For 6 antimony-doped crystals, the table gives change in volume per atom, density of states near the Fermi level and distance to the site's neighbours as calculated with HSE06 in the unnamed code.

```json
[
  {"crystal": "NbN", "crystal structure": "NiAs type", "defect": "Sb-doped, cell of 36 atoms", "change in volume (%)": 1.749, "DOS within 0.4 eV of the Fermi level (states/eV per atom)": 0.150, "mean distance to neighbours (Å)": 2.365},
  {"crystal": "Nb", "crystal structure": "bcc", "defect": "Sb-doped, cell of 54 atoms", "change in volume (%)": 0.004, "DOS within 0.4 eV of the Fermi level (states/eV per atom)": 1.067, "mean distance to neighbours (Å)": 2.907},
  {"crystal": "TaSi4C5", "crystal structure": "P3m1", "defect": "Sb-doped, cell of 40 atoms", "change in volume (%)": 0.381, "DOS within 0.4 eV of the Fermi level (states/eV per atom)": 0.136, "mean distance to neighbours (Å)": 2.126},
  {"crystal": "Ni3Si", "crystal structure": "Cu3Au type", "defect": "Sb-doped, cell of 32 atoms", "change in volume (%)": 2.521, "DOS within 0.4 eV of the Fermi level (states/eV per atom)": 0.302, "mean distance to neighbours (Å)": 2.539},
  {"crystal": "ThBi", "crystal structure": "Imma", "defect": "Sb-doped, cell of 32 atoms", "change in volume (%)": -0.313, "DOS within 0.4 eV of the Fermi level (states/eV per atom)": 0.751, "mean distance to neighbours (Å)": 3.485},
  {"crystal": "ZrN", "crystal structure": "rock salt", "defect": "Sb-doped, cell of 32 atoms", "change in volume (%)": 1.400, "DOS within 0.4 eV of the Fermi level (states/eV per atom)": 0.264, "mean distance to neighbours (Å)": 2.304}
]
```

At 1.067 states/eV per atom, the density of states near the Fermi level of Sb-doped Nb is the highest in the table. At 0.136 states/eV per atom, that of Sb-doped TaSi4C5 is the lowest. In most cases, the crystals with the higher density of states near the Fermi level also have the larger distance to the site's neighbours. Exceptions exist. For Sb-doped Nb, the density of states near the Fermi level is 1.067 states/eV per atom and the distance to the site's neighbours 2.907 Å, for Sb-doped ThBi they are 0.751 states/eV per atom and 3.485 Å, so the density of states near the Fermi level of Sb-doped Nb is higher while its distance to the site's neighbours is smaller.